# Crystals that contain selenium and their calculated shear modulus and electronic permittivity

The table lists the shear modulus and electronic permittivity of 7 crystals that contain selenium. All values were calculated with PBE in the unnamed plane-wave code.

| crystal | shear modulus (GPa) | electronic relative permittivity |
|---|---|---|
| Mg6TeSe5 (P3m1) | 15 | 4.85 |
| Na3SbSe2S2 (Fmm2) | 8 | 5.21 |
| K2Li2GeSe4 (Fddd) | 10 | 5.33 |
| MgZnSe2 (P3m1) | 20 | 5.89 |
| ZnAl2Se4 (I-4) | 24 | 6.30 |
| ZnAlGaSe4 (I-4) | 24 | 6.93 |
| Ga2CdSe4 (I-4) | 19 | 7.44 |

The 3 crystals that contain zinc have a mean shear modulus of 23 GPa. The remaining crystals have a mean of 13 GPa. The table shows a tendency. The electronic permittivity mostly grows with the shear modulus. ZnAl2Se4 and Ga2CdSe4 form an exception. ZnAl2Se4 has the higher shear modulus of the two, with 24 GPa against 19 GPa. Its electronic permittivity, however, is lower, with 6.30 against 7.44.